Here we look at 14 point defects in crystals that contain copper. Their maximum shift of a host atom, density of states near the Fermi level and outward shift of the neighbours were calculated with PBE, using the unnamed code, and are collected in the table.

```
crystal      crystal structure                                                                   defect  max. shift of a host atom (Å)  DOS within 0.4 eV of the Fermi level (states/eV per atom)  mean outward shift of neighbours (Å)
Co2Cu                   I4/mmm                                      Cu-on-Co antisite, cell of 27 atoms                           0.02                                                      0.963                                 0.016
Cu2H                      R-3m                                              H vacancy, cell of 35 atoms                           0.04                                                      0.191                                -0.038
TiCuW                     P3m1                                       W-on-Ti antisite, cell of 27 atoms                           0.05                                                      1.013                                -0.005
Al3NiCu2                  P2/m                                      Cu-on-Ni antisite, cell of 24 atoms                           0.05                                                      0.231                                 0.037
Al2CoCu                 P4/mmm                                      Cu-on-Al antisite, cell of 32 atoms                           0.06                                                      0.419                                -0.006
Cu8Ag3AuSn4                 Cm  Au-on-Ag antisite (next to 2 Ag, 1 Au, 5 Cu and 4 Sn), cell of 32 atoms                           0.07                                                      0.303                                 0.006
Al2CuAg                   P2/m                                             Cu vacancy, cell of 31 atoms                           0.12                                                      0.355                                 0.016
CuBi                 NiAs type                                      Cu-on-Bi antisite, cell of 32 atoms                           0.14                                                      0.416                                -0.140
Sr2CuO3                   Immm                                             Sr vacancy, cell of 29 atoms                           0.21                                                      0.172                                 0.181
CaCu5                   P6/mmm                                             Ca vacancy, cell of 35 atoms                           0.21                                                      0.367                                -0.046
Ba2YCu3O8               P4/mmm                               Cu vacancy (6-fold site), cell of 27 atoms                           0.25                                                      0.703                                 0.159
LiZrNbCu                  Pmm2  Zr-on-Li antisite (next to 2 Cu, 2 Li, 6 Nb and 1 Zr), cell of 32 atoms                           0.27                                                      0.869                                 0.099
GaCuS2                  Pmn2_1                      S vacancy (next to 1 Cu and 3 Ga), cell of 31 atoms                           1.13                                                      0.238                                -0.299
La2CuO4                   Cmce                                O vacancy (5-fold site), cell of 27 atoms                           1.17                                                      0.110                                 0.083
```

- If we sort the crystals by outward shift of the neighbours, the maximum shift of a host atom goes up and down without a clear pattern.
- Averaged over the 3 crystals that contain oxygen, the outward shift of the neighbours is 0.141 Å, against -0.033 Å for the remaining crystals.
- Looking down the outward shift of the neighbours column, the largest value belongs to the Sr vacancy in Sr2CuO3 (0.181 Å) and the smallest to the S vacancy in GaCuS2 (-0.299 Å).